# Crystals of space group I-4m2 that contain silicon: elastic constant C33, elastic constant C13, density and elastic constant C44

Calculations with PET-OMat-S, run in UPET 0.3.1, supply the elastic constant C33, elastic constant C13, density and elastic constant C44 of the 14 crystals of space group I-4m2 that contain silicon in the table.

| crystal | C33 (GPa) | C13 (GPa) | density (g/cm³) | C44 (GPa) |
|---|---|---|---|---|
| Si7Ge3 | 133.6 | 48.2 | 3.23 | 66.0 |
| Si2GeC3 | 346.4 | 113.0 | 4.14 | 206.3 |
| Si4Ge2SnC3 | 193.0 | 87.6 | 4.40 | 96.7 |
| CaCoNiSi2 | 177.4 | 82.6 | 4.69 | 78.4 |
| SiGe9 | 100.5 | 36.8 | 4.81 | 54.9 |
| Ti2NiSi | 215.6 | 91.7 | 5.39 | 44.2 |
| VSi2BiO8 | 399.1 | 111.2 | 5.40 | 81.8 |
| HfSi2C3 | 308.1 | 123.3 | 6.11 | 16.8 |
| ZrCoRuSi2 | 296.8 | 118.3 | 6.94 | 85.7 |
| Hf2SiGeO8 | 444.3 | 140.3 | 7.10 | 93.4 |
| ZrTaCoSi2 | 300.8 | 112.4 | 8.14 | 40.5 |
| TaCoNiSi2 | 318.9 | 149.4 | 9.19 | 88.8 |
| ZrPtRuSi2 | 331.7 | 112.0 | 9.30 | 69.2 |
| NiPtSi | 220.1 | 165.2 | 11.03 | 54.6 |

On the whole, the elastic constant C13 grows with the density: where the density is higher, the elastic constant C13 is mostly higher too. Ti2NiSi and Si2GeC3 run against this trend: Ti2NiSi has the higher density (5.39 g/cm³ against 4.14 g/cm³), yet its elastic constant C13 is lower, 91.7 GPa against 113.0 GPa.